Computed net spin moment per atom and density of states near the Fermi level for crystals that contain manganese

I calculated the net spin moment per atom and density of states near the Fermi level of 8 crystals that contain manganese with SCAN, using VASP 6.6.1, and collect the results in the table below. I took the crystal structures from earlier relaxations performed with PBEsol. I obtained the mean atomic mass from the chemical formula alone, not from the calculations. The present results do not establish that every crystal considered here can be synthesized. Some of them are known only from calculations.

```
crystal     structure  net moment per atom (μB)  mean atomic mass (u)  DOS within 0.2 eV of the Fermi level (states/eV per atom)
MnCu2SnS4       I-42m                      0.62                    54                                                        0.0
MnS2             Pnnm                      0.00                    40                                                        0.2
LaMnSi2          Cmcm                      0.51                    63                                                        0.3
MnCoAgGe        F-43m                      1.46                    74                                                        0.4
MnTe        rock salt                      2.36                    91                                                        0.4
Mn2Ni5Pt         Pmmm                      1.35                    75                                                        0.5
MnAlPb         P4/nmm                      0.98                    96                                                        0.5
MnFeCo3Pt3       P4mm                      1.61                   109                                                        0.7
```

In this set, the density of states near the Fermi level is highest for MnFeCo3Pt3 and lowest for MnCu2SnS4, at 0.7 states/eV per atom and 0.0 states/eV per atom respectively. On the whole, the density of states near the Fermi level rises with the mean atomic mass: where the mean atomic mass is higher, the density of states near the Fermi level is mostly higher too. I find a departure from this tendency in MnCu2SnS4 and MnS2. The mean atomic mass is 54 u for MnCu2SnS4 and 40 u for MnS2, so it is higher for MnCu2SnS4, yet the density of states near the Fermi level of MnCu2SnS4, 0.0 states/eV per atom, is lower than the 0.2 states/eV per atom of MnS2.